For 13 crystals of space group P4/mmm, the minimum optical phonon frequency, elastic constant C44 and elastic constant C13 were calculated with PET-OMat-S. The calculations were run in UPET 0.3.1, and the results are collected in the table.

```
crystal     min. optical phonon at Γ (cm⁻¹)  C44 (GPa)  C13 (GPa)
Mg6Zn2PN                               -153         17         24
Mg3SnTe2S2                             -106         21         25
Fe6GeSnC2                               115         90        105
Ti3Rh2Mo                                 89         51        114
HfTa3C4                                 109        154        123
Fe3Pd2Pt                                 70        101        124
Ti4CN3                                  197        163        135
TaNbMo6                                  68         25        140
TiNb2Mo3                                 58          9        146
CoNi6Pt                                 115        123        166
TiTaIr2                                  80        100        184
Pt2WMo                                   88        174        195
Ru6SiGe                                 -73         27        217
```

- Among the listed crystals, the minimum optical phonon frequency is highest for Ti4CN3, at 197 cm⁻¹, and lowest for Mg6Zn2PN, at -153 cm⁻¹.
- In general, the elastic constant C44 is higher where the minimum optical phonon frequency is higher.
- An exception is found for Fe6GeSnC2 and Pt2WMo: the minimum optical phonon frequency of Fe6GeSnC2 is higher (115 cm⁻¹ against 88 cm⁻¹), yet its elastic constant C44 is lower (90 GPa against 174 GPa).
- The tendency is also broken by Ti3Rh2Mo and Fe3Pd2Pt. With 89 cm⁻¹, the minimum optical phonon frequency of Ti3Rh2Mo is higher than the 70 cm⁻¹ of Fe3Pd2Pt, whereas its elastic constant C44 of 51 GPa is lower than the 101 GPa of Fe3Pd2Pt.
- For Ti3Rh2Mo and Pt2WMo, almost equal values of minimum optical phonon frequency are found, 89 cm⁻¹ and 88 cm⁻¹, while the elastic constant C44 differs clearly: 51 GPa against 174 GPa.
- Averaged over the 3 crystals that contain carbon, the minimum optical phonon frequency is 140 cm⁻¹. For the remaining crystals, the average is 24 cm⁻¹.

In the table of phonon frequencies, imaginary frequencies are listed as negative numbers. Where such a value appears, the structure is not stable in the form given. Calculations like these leave open whether all listed crystals can be made, since some of them exist only on paper.